The table lists the interlayer binding energy and density of states near the Fermi level of 11 sheets that contain tellurium. We calculate all values with PBE+D3(BJ) in GPAW.

```
crystal                                 form  binding energy of the two layers (J/m²)  DOS within 0.2 eV of the Fermi level (states/eV per atom)
HfTeS                 turned 180°, Te over S                                   0.2802                                                       0.22
In2Te3                  parallel, Te over Te                                   0.2418                                                       0.42
VTe2        turned 180°, Te over a deeper Te                                   0.5912                                                       0.62
Pt2TeS                turned 180°, S over Pt                                   0.8368                                                       0.54
HfTe2          parallel, Te over a deeper Te                                   0.5010                                                       0.27
GaSbTeSe2            turned 180°, Se over Se                                   0.4448                                                       0.15
HfTeSe               turned 180°, Te over Hf                                   0.3944                                                       0.22
Pt2TeSe              turned 180°, Se over Te                                   0.6954                                                       0.45
TaTeS                     parallel, S over S                                   0.6492                                                       0.70
Tl2GePbTe2           turned 180°, Te over Pb                                   0.3837                                                       0.10
Ge2P2Te       turned 180°, P over a deeper P                                   0.5608                                                       0.38
```

The highest interlayer binding energy belongs to Pt2TeS (0.8368 J/m²) and the lowest interlayer binding energy to In2Te3 (0.2418 J/m²). A higher interlayer binding energy mostly goes with a higher density of states near the Fermi level in this set. GaSbTeSe2 and In2Te3 illustrate a departure: the interlayer binding energy is 0.4448 J/m² for GaSbTeSe2 and 0.2418 J/m² for In2Te3, but the density of states near the Fermi level of GaSbTeSe2 (0.15 states/eV per atom) is lower than that of In2Te3 (0.42 states/eV per atom). The trend also fails for Pt2TeS relative to TaTeS. For Pt2TeS we obtain an interlayer binding energy of 0.8368 J/m² and a density of states near the Fermi level of 0.54 states/eV per atom, and for TaTeS the values are 0.6492 J/m² and 0.70 states/eV per atom. Thus Pt2TeS has the higher interlayer binding energy but the lower density of states near the Fermi level.